The table below collects the shear modulus and formation energy of 9 crystals of space group P6_3mc, all of which were calculated at the PBEsol level with VASP 6.6.1.

```
crystal,shear modulus (GPa),formation energy (eV/atom)
SnC,89.0,0.75
BeAgSb,23.1,0.17
BeAuSb,24.4,0.04
TaAlC2,63.5,0.03
HgS,15.7,-0.17
ZnSe,28.8,-0.66
AlInCO,88.8,-0.67
MgS,18.1,-1.42
CaAlAsO,42.8,-1.89
```

CaAlAsO has the lowest formation energy in the table, -1.89 eV/atom, whereas that of SnC, 0.75 eV/atom, is the highest. Within this table, the shear modulus and the formation energy show no clear relation to each other. SnC and AlInCO have nearly the same shear modulus, 89.0 GPa and 88.8 GPa, but clearly different formation energies, 0.75 eV/atom and -0.67 eV/atom.